### Crystals of space group Pm, calculated effective hole mass, minimum direct gap and volume per atom

Below are effective hole mass, minimum direct gap and volume per atom for 10 crystals of space group Pm. These are calculated values, obtained with r2SCAN in VASP.

| crystal | hole mass (mₑ) | minimum direct gap (eV) | volume per atom (Å³) |
|---|---|---|---|
| ZnCd4HgTe6 | 0.17 | 0.85 | 34.107 |
| Zn7HgTe7Se | 0.27 | 1.00 | 28.631 |
| AlIn5As5P | 0.10 | 0.49 | 26.976 |
| Ag6AsPS8 | 0.93 | 1.05 | 21.962 |
| YAlIn2N4 | 1.50 | 1.35 | 14.695 |
| Hf2SiPbO8 | 2.08 | 1.95 | 11.603 |
| GaInB2N4 | 0.54 | 1.05 | 10.544 |
| Sc2Al3B3N8 | 1.37 | 2.59 | 9.499 |
| Si2GeSnO8 | 1.38 | 3.15 | 9.209 |
| AlGaB2N4 | 0.79 | 4.69 | 8.425 |

- A larger minimum direct gap tends to go with a smaller volume per atom. This is a tendency, not a strict rule.
- Compare YAlIn2N4 with GaInB2N4. The minimum direct gap is 1.35 eV for YAlIn2N4 and 1.05 eV for GaInB2N4. The volume per atom is 14.695 Å³ for YAlIn2N4 and 10.544 Å³ for GaInB2N4, so YAlIn2N4 has the larger volume per atom despite its larger minimum direct gap.
- Mean minimum direct gap: 2.78 eV for the 3 crystals that contain boron, 1.41 eV for the rest.
- Of all crystals listed, AlGaB2N4 has the largest minimum direct gap (4.69 eV) and AlIn5As5P the smallest (0.49 eV).